The table below lists the Fermi velocity, density of states near the Fermi level and net spin moment per atom of 9 crystals that contain tantalum. All values were calculated with PBE in CP2K. Lattice and atomic positions were taken from an earlier relaxation carried out with PBEsol.

| crystal | structure | mean Fermi velocity (×10⁵ m/s) | DOS within 0.2 eV of the Fermi level (states/eV per atom) | net moment per atom (μB) |
|---|---|---|---|---|
| TaVCo2 | P4/mmm | 2.96 | 0.8 | 0.250 |
| TaMnB2 | Amm2 | 3.17 | 0.5 | 0.471 |
| TaCrN2 | I4mm | 4.07 | 0.5 | 0.512 |
| TaMn2Al | Heusler | 2.35 | 0.7 | 0.499 |
| TaVFe2 | P4/mmm | 2.97 | 0.8 | 0.167 |
| TaAlCo2 | P4/mmm | 3.36 | 0.5 | 0.481 |
| TaCrC2 | P4/mmm | 3.78 | 0.4 | 0.570 |
| TaRuGe2 | Heusler | 2.28 | 1.6 | 0.000 |
| TaCrC2 | R-3m | 4.45 | 0.4 | 0.478 |

The density of states near the Fermi level and the net spin moment per atom move mostly in opposite directions: a higher density of states near the Fermi level usually goes with a smaller net spin moment per atom. The density of states near the Fermi level of TaCrN2 is higher than that of TaCrC2 (R-3m), 0.5 states/eV per atom compared with 0.4 states/eV per atom, and still its net spin moment per atom is larger: 0.512 μB for TaCrN2, 0.478 μB for TaCrC2 (R-3m). The tendency is broken by TaMn2Al and TaMnB2 as well. Here the higher density of states near the Fermi level belongs to TaMn2Al, 0.7 states/eV per atom as opposed to 0.5 states/eV per atom, whereas the net spin moment per atom is larger for TaMn2Al (0.499 μB) than for TaMnB2 (0.471 μB). Of all crystals in the table, TaCrC2 (P4/mmm) has the largest net spin moment per atom, at 0.570 μB, and TaRuGe2 the smallest, at 0.000 μB.